**The elastic constant C13 and minimum optical phonon frequency of crystals that contain tantalum**

The entries of the following table give the elastic constant C13 and minimum optical phonon frequency of 8 crystals that contain tantalum, as computed with SevenNet-0 in SevenNet 0.13.0. The mean atomic mass listed in the table is obtained from the formula, not from the calculations.

```
crystal            C13 (GPa)  mean atomic mass (u)  min. optical phonon at Γ (cm⁻¹)
Ta6Nb (R-3)              189                   168                            57.04
Ta2NbC3 (I4/mmm)         156                    82                            69.27
TaWCN (R3m)              138                    98                            78.09
TiTaMo (I4mm)            168                   108                           105.86
TaNb2P3 (P-3m1)          170                    77                            47.35
Li2TaPO6 (R3)            124                    32                           192.16
TiTaW2 (P4/mmm)          182                   149                            49.05
TaNb2Co8Mo (P3m1)        179                    78                            54.78
```

Of the crystals listed, Ta6Nb has the highest elastic constant C13 (189 GPa), while the lowest elastic constant C13 belongs to Li2TaPO6 (124 GPa). On the whole, the elastic constant C13 runs against the minimum optical phonon frequency, with crystals of higher minimum optical phonon frequency mostly showing a lower elastic constant C13. Comparing Ta6Nb with TaNb2P3 shows a departure from the tendency: Ta6Nb has the higher minimum optical phonon frequency (57.04 cm⁻¹ versus 47.35 cm⁻¹) but the higher elastic constant C13 (189 GPa versus 170 GPa). Averaged over the 4 crystals that contain niobium, the elastic constant C13 is 174 GPa, compared with 153 GPa for the others.